The table below lists the band gaps of 20 crystals of space group I4/mcm, calculated with HSE06@PBE in GPAW. Each crystal structure had first been relaxed with r2SCAN, and these calculations build on that. The column for the mean atomic mass is taken from the formula rather than from the calculations.

```
crystal	mean atomic mass (u)	band gap (eV)
RbInS2	66.1	3.164
InTlS2	95.8	1.420
LiInSe2	69.9	1.988
BaZrO3	55.3	5.024
InAgI2	119.1	1.274
CaPbO3	59.1	0.960
KPb2Br5	106.6	3.835
SrPbO3	68.6	0.701
KGe2Br5	73.0	2.937
CdPbTe2	143.7	0.613
SrSnO3	50.9	3.389
SrZrO3	45.4	5.555
KSn2I5	113.9	2.114
KBrF4	32.5	5.023
TlS	118.2	1.244
YTlTe2	137.1	1.746
KSn2Cl5	56.7	3.832
InTlTe2	143.6	1.039
KHF2	19.5	9.464
GaTlTe2	132.3	0.920
```

Crystals with a larger band gap mostly have a lower mean atomic mass. KSn2I5 does not fit this tendency. Its band gap is larger than that of CaPbO3 (2.114 eV against 0.960 eV), yet its mean atomic mass is higher (113.9 u against 59.1 u).